This entry collects 18 films that contain sodium. For each one I list the surface energy and ionisation energy, calculated in VASP at the PBEsol level.

| crystal | crystal structure | film | surface energy (J/m²) | ionisation energy (eV) |
|---|---|---|---|---|
| NaAsF6(001) | Fm-3m | 4.0 Å | 0.096 | 9.45 |
| Na2BrCl(110) | P4/mmm | 5.8 Å | 0.142 | 6.69 |
| NaN3(100) | C2/m | 17.7 Å | 0.157 | 5.54 |
| KNaI2(11-20) | R-3m | 4.7 Å | 0.161 | 5.66 |
| KNaSe(110) | half-Heusler | 10.3 Å | 0.223 | 3.85 |
| K2Na3Cl5(100) | I4/mmm | 8.4 Å | 0.248 | 6.03 |
| Na2CdSnSe4(010) | C2/m | 8.0 Å | 0.257 | 5.43 |
| Na3SbS4(001) | I-43m | 14.2 Å | 0.263 | 6.15 |
| Na4TlBrCl4(11-20) | R-3m | 8.1 Å | 0.274 | 5.82 |
| NaLiGa2Te4(100) | I-4 | 16.9 Å | 0.341 | 5.34 |
| Na3LiS4(11-20) | P-6m2 | 10.8 Å | 0.367 | 4.19 |
| NaS(11-20) | P6_3/mmc | 4.5 Å | 0.371 | 3.73 |
| Na2O(111) | antifluorite | 16.0 Å | 0.373 | 3.09 |
| NaC(110) | I4_1/acd | 11.8 Å | 0.460 | 4.93 |
| Na2MgSn(10-10) | P6_3/mmc | 4.3 Å | 0.521 | 2.65 |
| Na2CeYSe4(010) | C2/m | 4.2 Å | 0.625 | 3.30 |
| NaScZn4N4(100) | P2/m | 5.8 Å | 0.772 | 3.77 |
| NaGdSeS(11-20) | R3m | 8.1 Å | 0.777 | 4.80 |

Of all rows, NaAsF6(001) shows the highest ionisation energy, at 9.45 eV. The lowest ionisation energy belongs to Na2MgSn(10-10), at 2.65 eV. Crystals with a higher surface energy mostly have a lower ionisation energy, though not in every case. NaGdSeS(11-20) and Na2O(111) do not fit the trend: surface energy 0.777 J/m² against 0.373 J/m², yet ionisation energy 4.80 eV against 3.09 eV, so the ionisation energy of NaGdSeS(11-20) is higher.